A comparison of density of states near the Fermi level, distance to the site's neighbours and change in volume per atom across point defects in crystals that contain platinum

For 11 point defects in crystals that contain platinum, the density of states near the Fermi level, distance to the site's neighbours and change in volume per atom were calculated with PBE, using CP2K, and the results are collected in the following table.

| crystal | crystal structure | defect | DOS within 0.4 eV of the Fermi level (states/eV per atom) | mean distance to neighbours (Å) | change in volume (%) |
|---|---|---|---|---|---|
| Al6Cu2Pt | P-3m1 | 16.7% Si | 0.291 | 2.50 | -2.18 |
| PtAs | NiAs type | 12.5% Ge | 0.497 | 2.62 | -0.32 |
| ZnAu5Pt6 | P-6m2 | 20% Ag | 0.540 | 2.86 | -0.24 |
| Al3Pt2 | P-3m1 | Pd-doped, cell of 30 atoms | 0.196 | 2.72 | 0.01 |
| Ni3PtSi4 | R3 | 12.5% Al | 0.361 | 2.67 | 0.21 |
| PtSb2 | Pa-3 | 6.25% Bi | 0.209 | 2.83 | 0.82 |
| Pt2SiGe | P2_1/m | 12.5% Zn | 0.321 | 2.78 | 1.43 |
| LaPt2Si2 | P4/nmm | 25% Ge | 0.499 | 2.52 | 1.90 |
| Ti2PtIrSi4 | Pm | 25% Sc | 0.493 | 2.70 | 2.20 |
| PtSi | Pnma | 25% Ge | 0.260 | 2.70 | 2.72 |
| NiPtSi2 | Pmn2_1 | 12.5% In | 0.290 | 2.72 | 4.23 |

The table offers no clear connection between the distance to the site's neighbours of a crystal and its density of states near the Fermi level. The density of states near the Fermi level ranges from 0.196 states/eV per atom for Pd-doped Al3Pt2 to 0.540 states/eV per atom for ZnAu5Pt6 with 20% Ag.